Computed density of states near the Fermi level and work function for films with (100) faces that contain platinum

Below are the calculated density of states near the Fermi level and work function of 8 films with (100) faces that contain platinum. All values come from r2SCAN calculations in VASP 6.6.1. All calculations start from structures relaxed with PBEsol.

```
crystal        crystal structure                     film  DOS within 0.2 eV of the Fermi level (states/eV per atom)  work function (eV)
FeNi3Pt(100)                   –   7 Å, Pt at the surface                                                      1.031                5.18
Pt2Ge3(100)                 Pnma                    8.2 Å                                                      0.554                4.96
Pt3Si2Ge(100)                  –   8 Å, Ge at the surface                                                      0.394                4.92
Hf2PtSi3(100)                  –  10 Å, Pt at the surface                                                      0.423                4.90
Al2NiPt(100)              Pmn2_1                    6.2 Å                                                      0.361                4.78
Zr4ZnPt(100)                C2/m                   21.7 Å                                                      0.939                4.16
TiPt(100)                   Pmma                   11.4 Å                                                      0.851                4.07
PtPb4(100)                P4/nbm                   10.0 Å                                                      0.469                3.99
```

In this table, the density of states near the Fermi level and the work function show no clear relation.